# Properties of point defects in crystals that contain oxygen: change in volume per atom and maximum gap near the Fermi level

This table contains change in volume per atom and maximum gap near the Fermi level of 6 point defects in crystals that contain oxygen, computed at the r2SCAN level with GPAW 26.7.0.

```
crystal   crystal structure                      defect  change in volume (%)  max. gap near the Fermi level (eV)
SiGe3O8                P2/m                    12.5% Cl                28.390                               0.500
ZnCdO2                 P3m1                    11.1% Mg                 0.123                               0.506
SrCu2O2            I4_1/amd                      25% Cd                14.891                               0.534
Zn2Sn3O8             P6_3mc  Sb-doped, cell of 26 atoms                 5.174                               0.834
AlCuO2                 R-3m  Zn-doped, cell of 28 atoms                 0.972                               1.193
SrSiO3     cubic perovskite  Ca-doped, cell of 40 atoms                -0.855                               3.829
```

The maximum gap near the Fermi level is largest for Ca-doped SrSiO3 and smallest for SiGe3O8 with 12.5% Cl, with values of 3.829 eV and 0.500 eV respectively. Crystals with a larger change in volume per atom mostly have a smaller maximum gap near the Fermi level. Not all crystals follow this pattern. For Sb-doped Zn2Sn3O8, the change in volume per atom is 5.174 % and thus larger than the 0.123 % of ZnCdO2 with 11.1% Mg, while the maximum gap near the Fermi level of Sb-doped Zn2Sn3O8 (0.834 eV) is larger than that of ZnCdO2 with 11.1% Mg (0.506 eV).